**Calculated volume per atom and Poisson's ratio of crystals of space group P3m1 that contain arsenic**

The table below lists the volume per atom and Poisson's ratio of 7 crystals of space group P3m1 that contain arsenic, as calculated with GFN1-xTB in tblite.

| crystal | volume per atom (Å³) | Poisson's ratio |
|---|---|---|
| In3As2P | 27.5 | 0.3686 |
| GaInAs2 | 25.2 | 0.3660 |
| AlGa3SbAs3 | 24.5 | 0.3254 |
| Al6As5P | 21.6 | 0.3125 |
| Al3As2P | 21.5 | 0.3026 |
| GaAlAs2 | 22.8 | 0.2919 |
| Ga3As2P | 23.5 | 0.2782 |

Of the crystals in the table, In3As2P has the highest Poisson's ratio, at 0.3686, and Ga3As2P the lowest Poisson's ratio, at 0.2782. For most pairs of crystals in the table, the one whose Poisson's ratio is higher also has the larger volume per atom. The tendency does not hold for Al6As5P and Ga3As2P. Here the crystal with the higher Poisson's ratio is Al6As5P (0.3125 against 0.2782), but the volume per atom of Al6As5P (21.6 Å³) is smaller than that of Ga3As2P (23.5 Å³). A mean Poisson's ratio of 0.3081 is found for the 4 crystals that contain aluminium, and one of 0.3376 for the remaining crystals.